# Results for crystals that contain tin: maximum zone-centre phonon frequency without LO shift and minimum optical phonon frequency

The table lists the calculated maximum zone-centre phonon frequency without LO shift and minimum optical phonon frequency of 20 crystals that contain tin. All values were obtained with PET-OMat-S in UPET.

```
crystal       structure  max. phonon at Γ, no LO shift (cm⁻¹)  min. optical phonon at Γ (cm⁻¹)
InAg6Sn           Fm-3m                                   145                            52.90
SnPb3TeSe2S        Pmm2                                   157                           -61.82
Ag2PdSn            Pmmn                                   161                            39.74
Hf6GaSn           P-6m2                                   162                            50.58
SnPbTeS            Pmmn                                   163                           -42.20
Mn2HgSn            Pmmm                                   188                            49.48
CoNi2Sn         Heusler                                   215                           132.65
Ti3Sn        Cu3Au type                                   231                           141.19
BaNi2GeSn          I4mm                                   240                           -50.52
CoNiSn2            Pnnm                                   241                            61.00
Ni2CuSn            Ama2                                   242                            79.94
Ti3Sn             Fm-3m                                   243                           158.51
Fe2NiSn            Ama2                                   267                            96.50
VGe2Sn            P-4m2                                   291                           -31.65
Cs4Sn3S3           Fmm2                                   315                           -26.33
SiSnPb2P4           I-4                                   454                            44.25
Si5Sn              Imm2                                   490                            93.80
ZnSnTeC      I2_12_12_1                                   528                            73.99
Fe5SnN6            C2/m                                   529                            88.21
GeSn2N4          P2_1/m                                   807                           -99.53
```

No clear relation between the maximum zone-centre phonon frequency without LO shift and the minimum optical phonon frequency is apparent in this table. Comparable values of the maximum zone-centre phonon frequency without LO shift are obtained for BaNi2GeSn and CoNiSn2 (240 cm⁻¹ and 241 cm⁻¹). Their minimum optical phonon frequencies, however, are clearly different: -50.52 cm⁻¹ for BaNi2GeSn and 61.00 cm⁻¹ for CoNiSn2.

Imaginary phonon frequencies are listed as negative numbers in the table. Their presence shows that the structure is not stable in the given form.